Unnamed-code calculations with HSE06 gave the volume per atom and formation energy of the 13 crystals that contain titanium tabulated below. Mean atomic mass is derived from composition and is not a calculated result.

| crystal | structure | volume per atom (Å³) | formation energy (eV/atom) | mean atomic mass (u) |
|---|---|---|---|---|
| TiTa2NbN4 | Pmm2 | 10.41 | -1.3239 | 69.8 |
| TiAu4Pt4 | Cm | 16.12 | -0.3447 | 179.6 |
| TiRh7 | Fm-3m | 13.60 | -0.3982 | 96.0 |
| ZrTiNbN3 | Imm2 | 10.61 | -1.5547 | 45.7 |
| HfTi2NiSi4 | Pm | 15.17 | -0.5466 | 55.7 |
| Ti2NbSi4Ge2 | C222 | 14.62 | -0.5234 | 49.6 |
| ZrTiSi | P-62m | 17.41 | -0.8865 | 55.7 |
| Zr2TiGeO8 | Cmm2 | 11.23 | -2.9368 | 35.9 |
| Ca2Ti2O5 | P4/mmm | 12.05 | -2.9695 | 28.4 |
| Ti2N | CdI2 type | 12.14 | -1.3980 | 36.6 |
| Ba3Zr2TiO9 | P-3m1 | 13.96 | -3.3550 | 52.4 |
| Sr2TiPtO6 | I4/m | 11.96 | -2.4227 | 51.4 |
| Zr4Ti4Ag3Hg | I4mm | 19.40 | -0.0763 | 90.0 |

As a rule, the formation energy is higher where the mean atomic mass is higher. Ba3Zr2TiO9 and Ti2N run against the tendency. Ba3Zr2TiO9 has the higher mean atomic mass, 52.4 u against 36.6 u, yet the lower formation energy, -3.3550 eV/atom against -1.3980 eV/atom. The highest formation energy belongs to Zr4Ti4Ag3Hg (-0.0763 eV/atom), the lowest formation energy to Ba3Zr2TiO9 (-3.3550 eV/atom).